Here we have 19 crystals of space group P-4, and the table gives their density and mean nearest-neighbour distance as we calculate them with PET-MAD-S 1.6 in UPET. We don't compute the mean atomic mass. It follows directly from the chemical formula.

| crystal | mean atomic mass (u) | density (g/cm³) | mean nearest-neighbour distance (Å) |
|---|---|---|---|
| Na3LiGa4S8 | 38.21 | 2.84 | 2.382 |
| Sc4AlGa3N8 | 33.00 | 4.31 | 1.982 |
| Ta3VS10 | 65.31 | 4.72 | 2.209 |
| AlGa3In4N8 | 50.47 | 6.35 | 1.993 |
| GaCuSeS | 61.08 | 5.02 | 2.333 |
| GaAgSeS | 72.16 | 5.18 | 2.404 |
| Mg5Cd3S8 | 44.70 | 3.14 | 2.467 |
| Ge3SnSe8 | 80.70 | 4.63 | 2.386 |
| MgGeSbAs | 73.40 | 4.37 | 2.572 |
| ZnSnSbAs | 95.19 | 5.60 | 2.578 |
| ZnCu2SnSe2S2 | 66.66 | 5.16 | 2.360 |
| Si3GeO8 | 23.74 | 2.61 | 1.628 |
| AlCuSeS | 50.39 | 4.20 | 2.325 |
| In2CuAgSe2S2 | 77.89 | 5.29 | 2.432 |
| TlCuSeS | 94.74 | 6.60 | 2.403 |
| CuBSeS | 46.35 | 4.98 | 2.082 |
| NaLi3Ga4S8 | 36.20 | 2.87 | 2.341 |
| CdPbAsP | 106.38 | 6.22 | 2.611 |
| AlGa3As4N8 | 40.49 | 5.42 | 1.903 |

If we scan the density column, TlCuSeS comes out on top and Si3GeO8 ends up at the bottom. When the density goes up, the mean atomic mass mostly goes up with it. One exception shows up with AlGa3As4N8 and MgGeSbAs: AlGa3As4N8 has the higher density (5.42 g/cm³ against 4.37 g/cm³), and still its mean atomic mass is lower, 40.49 u against 73.40 u. More room per atom explains it. MgGeSbAs has 27.87 Å³ per atom and AlGa3As4N8 has 12.40 Å³. With density equal to mean atomic mass over volume per atom, that is enough to make MgGeSbAs less dense, even though its atoms are heavier. Compare Sc4AlGa3N8 and MgGeSbAs. Their density is nearly equal (4.31 g/cm³ and 4.37 g/cm³), while their mean atomic mass is clearly apart (33.00 u and 73.40 u).